The following table contains calculated values of the minimum direct gap and effective hole mass for 6 crystals that contain carbon. The calculations were carried out in VASP 6.6.1 with BLYP.

| crystal | structure | minimum direct gap (eV) | hole mass (mₑ) |
|---|---|---|---|
| MgCN2 | R-3m | 4.68 | 1.3 |
| GeSiC2 | R3m | 2.97 | 0.4 |
| TiSiC2 | R3m | 1.39 | 1.5 |
| LiGaC | half-Heusler | 1.37 | 0.2 |
| ZrSiC2 | R3m | 1.11 | 0.8 |
| TiSiC2 | P-4m2 | 0.47 | 1.3 |

The values of the effective hole mass and of the minimum direct gap show no evident relation to each other in this table.